**Crystals that contain tantalum, calculated formation energy and volume per atom**

VASP calculations with optB86b-vdW gave the formation energy and volume per atom of the 16 crystals that contain tantalum set out in the table. The column of mean atomic mass comes from the chemical formula, not from the calculations.

```
crystal             formation energy (eV/atom)  mean atomic mass (u)  volume per atom (Å³)
Ti3TaSi8 (C222)                         −0.546                    46                14.210
TiTaNbAl5 (P4/mmm)                      −0.338                    57                16.205
TaNb2C3 (P-3m1)                         −0.676                    67                11.167
TaVC (P3m1)                             −0.539                    81                12.368
TaWMoN3 (P3m1)                          −0.715                    84                10.392
TaN (NiAs type)                         −1.144                    97                10.649
TaN (zinc blende)                       −0.819                    97                13.337
TaN (WC type)                           −1.367                    97                10.824
Ta2WN3 (Amm2)                           −1.014                    98                10.615
TaCd2SbAs4 (Pmm2)                        0.123                   103                28.531
Ta4Al3Ru (Im-3m)                         0.034                   113                16.270
Ta5NbC3 (P31m)                          −0.632                   115                13.870
TaNbMo2 (P2/m)                          −0.095                   116                16.577
TaNbTe8 (P422)                          −0.279                   129                29.371
Hf2TaN (Cmmm)                           −0.865                   138                16.075
Ta2W3 (R-3m)                            −0.112                   183                16.557
```

For formation energy, the extremes are TaCd2SbAs4 at 0.123 eV/atom and TaN (WC type) at −1.367 eV/atom, the former being the highest and the latter the lowest in the set. There is a general tendency in the table for a higher formation energy to go with a larger volume per atom, although it does not hold for every pair.

TaVC goes against this: its formation energy is higher than that of Hf2TaN (−0.539 eV/atom against −0.865 eV/atom), yet its volume per atom is smaller (12.368 Å³ against 16.075 Å³). Likewise for TaWMoN3 and TaN (WC type), where TaWMoN3 has the higher formation energy of the two at −0.715 eV/atom (against −1.367 eV/atom for TaN (WC type)) but a volume per atom of 10.392 Å³, which is smaller than the 10.824 Å³ found for TaN (WC type).